The following table gathers 8 sheets that contain tin, together with their electron affinity, ionisation energy and minimum direct gap as calculated at the LDA level in SIESTA. The structures entering these calculations come from an earlier relaxation with rev-vdW-DF2.

```
crystal	form	electron affinity (eV)	ionisation energy (eV)	minimum direct gap (eV)
SnSb2Te4	2 layers	4.5	4.9	0.4
GeSnPI	single layer	4.4	5.5	1.1
GeSnSb4Te8	single layer	4.4	5.0	0.8
SnO	4 layers	3.9	4.3	1.6
SnSe	2 layers	3.8	4.6	1.0
ZrSnF6	single layer	2.2	7.2	4.9
BaSnF4	2 layers	2.2	5.7	3.5
HfSnO3	single layer	2.1	5.5	3.8
```

On the whole, the minimum direct gap falls as the electron affinity rises: where the electron affinity is larger, the minimum direct gap is usually smaller. You can see an exception in GeSnPI and SnSe: GeSnPI has the larger electron affinity of the two, 4.4 eV compared with 3.8 eV, and still its minimum direct gap (1.1 eV) is larger than that of SnSe (1.0 eV). The electron affinity ranges from 2.1 eV for HfSnO3 up to 4.5 eV for SnSb2Te4.